The table below lists the effective electron mass, band gap, volume per atom and formation energy of 10 crystals of space group P-6m2, calculated with LAK in VASP.

```
crystal    electron mass (mₑ)  band gap (eV)  volume per atom (Å³)  formation energy (eV/atom)
SrTi2PbO6                 1.0           2.18                 13.87                      -2.802
SrPt2PbO6                 0.8           1.36                 14.58                      -1.293
SrSn2PbO6                 0.7           3.12                 15.46                      -1.824
SrHf2PbO6                 0.5           3.17                 15.71                      -2.864
KCdGeO3F                  0.3           1.44                 17.57                      -1.703
KSrGeO3F                  0.5           3.00                 19.33                      -2.392
KBaGeO3F                  0.5           3.07                 21.53                      -2.380
CsZnP                     0.2           1.11                 29.47                      -0.569
CsZnAs                    0.1           0.75                 32.20                      -0.578
CsZnSb                    0.1           0.68                 38.32                      -0.529
```

Of all entries, SrHf2PbO6 has the largest band gap, at 3.17 eV, while CsZnSb has the smallest band gap, at 0.68 eV. Formation energy and band gap run roughly against each other: the crystals with a higher formation energy mostly have a smaller band gap. A counterexample is given by SrSn2PbO6 and SrTi2PbO6. Although SrSn2PbO6 has the higher formation energy (-1.824 eV/atom against -2.802 eV/atom), a larger band gap is obtained for it (3.12 eV against 2.18 eV).